# Surface energy and electron affinity of films that contain indium

I ran r2SCAN+rVV10 calculations in the unnamed code for 6 films that contain indium, and the table collects the resulting surface energy and electron affinity.

```
crystal          crystal structure    film  surface energy (J/m²)  electron affinity (eV)
TaInO4(001)                   P2/c  10.4 Å                   1.75                     3.7
AlInO3(10-10)             P6_3/mmc   5.6 Å                   1.21                     4.1
InTlS2(100)                 I4/mcm   7.7 Å                   0.34                     4.6
InHO2(100)                  Pmn2_1  16.7 Å                   1.58                     4.4
InGaZnO4(11-20)                R3m   8.4 Å                   1.44                     4.4
InAgS2(100)                 Pna2_1  10.5 Å                   0.55                     4.8
```

On the whole, the surface energy goes down as the electron affinity goes up: where the electron affinity is larger, the surface energy is usually lower. An example that does not fit is InHO2(100) against AlInO3(10-10): 4.4 eV against 4.1 eV in electron affinity, but 1.58 J/m² against 1.21 J/m² in surface energy, so the surface energy of InHO2(100) is higher. Of all the entries, TaInO4(001) comes out with the highest surface energy (1.75 J/m²) and InTlS2(100) with the lowest (0.34 J/m²).